What follows is a table of Fermi velocity, density of states near the Fermi level and lattice parameter a for 7 crystals of space group F-43m that contain lead, computed with Quantum ESPRESSO at the PBEsol level. The mean atomic mass in the table is not a result of the calculations but follows directly from the chemical formula.

```
crystal,mean Fermi velocity (×10⁵ m/s),mean atomic mass (u),DOS within 0.2 eV of the Fermi level (states/eV per atom),a (Å)
Na2LiPb,5.5,65.0,0.521,7.3528
Li2CuPb,10.1,71.2,0.259,6.3529
Na2CdPb,7.4,91.4,0.180,7.3329
Na2InPb,6.5,92.0,0.621,7.5383
LiAlAuPb,9.1,109.5,0.420,6.8306
LiInPtPb,8.6,131.0,0.326,6.7059
InCuPtPb,7.6,145.2,0.538,6.6831
```

As a rule, though not without exceptions, the crystals whose Fermi velocity is higher are those whose lattice parameter a is smaller. Set against InCuPtPb, LiAlAuPb breaks the pattern: with 9.1 ×10⁵ m/s its Fermi velocity is higher than the 7.6 ×10⁵ m/s of InCuPtPb, but with 6.8306 Å its lattice parameter a is larger than the 6.6831 Å of InCuPtPb. For the 3 crystals that contain sodium, the mean lattice parameter a comes to 7.4080 Å, against 6.6431 Å for the other entries.